Computed mean nearest-neighbour distance and Drude plasma energy for crystals with the bcc structure

We calculated the mean nearest-neighbour distance and Drude plasma energy of 6 crystals with the bcc structure with LDA, using SIESTA, and collected the results in this table.

| crystal | mean nearest-neighbour distance (Å) | Drude plasma energy (eV) |
|---|---|---|
| Mo | 2.6995 | 9.05 |
| Tl | 3.3021 | 8.99 |
| Bi | 3.3933 | 10.58 |
| Nb | 2.8180 | 9.65 |
| Cr | 2.4189 | 7.64 |
| W | 2.7151 | 8.09 |

Among these, Bi has the largest mean nearest-neighbour distance (3.3933 Å) and Cr has the smallest mean nearest-neighbour distance (2.4189 Å). The Drude plasma energy and the mean nearest-neighbour distance mostly move together, so a higher Drude plasma energy usually means a larger mean nearest-neighbour distance. Mo and Tl go against the trend. With 9.05 eV against 8.99 eV, Mo has the higher Drude plasma energy, yet its mean nearest-neighbour distance of 2.6995 Å is smaller than the 3.3021 Å of Tl. Mo and Tl have nearly the same Drude plasma energy (9.05 eV and 8.99 eV), but clearly different values of mean nearest-neighbour distance: 2.6995 Å and 3.3021 Å.